Below are mean nearest-neighbour distance, density and formation energy of 15 crystals that contain nitrogen. None of the values is measured. They were computed in VASP with r2SCAN. Unlike the other columns, the mean atomic mass is taken from the formula.

```
crystal,mean nearest-neighbour distance (Å),mean atomic mass (u),density (g/cm³),formation energy (eV/atom)
Zr2InN (P6_3/mmc),2.49,77.8,7.4,-1.251
Zr3Hf4N7 (R-3m),2.25,77.5,11.0,-2.001
ZrHfN (Pm),2.24,94.6,10.0,-1.418
YSc5N6 (P4/mmm),2.23,33.1,4.6,-2.141
NbAgN2 (R-3m),2.23,57.2,7.5,-0.372
TaNb4N5 (P-6m2),2.23,62.3,9.5,-1.376
YSc6GaN8 (C2),2.22,33.8,4.8,-1.875
Zr2HfMoN4 (Pmm2),2.21,64.1,9.3,-1.571
Ti3InN4 (Pm-3m),2.18,39.3,6.3,-1.227
AlIn2AsN2 (I-4m2),2.15,59.9,5.9,-0.397
LuSc3N4 (P-43m),2.13,45.7,5.0,-1.842
NbVCN (P3m1),2.12,42.5,7.2,-0.875
Ti2MoCN2 (I4mm),2.09,38.6,6.5,-1.158
NbCr2MoN2 (P4mm),2.06,53.5,8.2,-0.543
B2AsN (Pmn2_1),1.71,27.6,4.8,-0.008
```

The mean atomic mass and the density tend to rise together. Crystals with a higher mean atomic mass mostly have a higher density. The trend fails for Zr2InN and TaNb4N5. By mean atomic mass, Zr2InN is ahead: 77.8 u against 62.3 u. By density, the result is lower for Zr2InN: 7.4 g/cm³ against 9.5 g/cm³. The atoms of Zr2InN are heavier on average. Still, Zr2InN is the less dense of the two. Its atoms take up more room: 17.49 Å³ per atom against 10.85 Å³ for TaNb4N5. Density is mean atomic mass over volume per atom. The larger volume therefore explains the result. The density spans from 4.6 g/cm³ for YSc5N6 to 11.0 g/cm³ for Zr3Hf4N7.